The 6 films with (001) faces in the table come with their net spin moment per atom, work function, mean nearest-neighbour distance and surface energy. These are PBE results from Quantum ESPRESSO 7.5.

| crystal | crystal structure | film | net moment per atom (μB) | work function (eV) | mean nearest-neighbour distance (Å) | surface energy (J/m²) |
|---|---|---|---|---|---|---|
| Sr2VO4(001) | I4/mmm | 6.4 Å | 0.11 | 1.8 | 2.14 | 0.607 |
| Fe2NiO3(001) | I4/mmm | 13.0 Å | 1.66 | 3.9 | 2.08 | 0.111 |
| Co(001) | Fd-3m | 7.6 Å | 1.80 | 4.4 | 2.34 | 2.418 |
| KMnS2(001) | C2/c | 7.3 Å | 0.67 | 4.5 | 2.45 | 0.529 |
| MnS2(001) | Pa-3 | 5.5 Å | 1.00 | 4.6 | 2.24 | 0.524 |
| FeCo(001) | Imma | 12.1 Å | 2.25 | 4.9 | 2.43 | 2.251 |

Of all entries, FeCo(001) has the largest work function, 4.9 eV. Sr2VO4(001) has the smallest one, 1.8 eV. In this table, mean nearest-neighbour distance and work function tend to rise together. An example against the trend: Sr2VO4(001) has a mean nearest-neighbour distance of 2.14 Å, Fe2NiO3(001) one of 2.08 Å. The work function of Sr2VO4(001) is 1.8 eV, which is smaller than 3.9 eV for Fe2NiO3(001).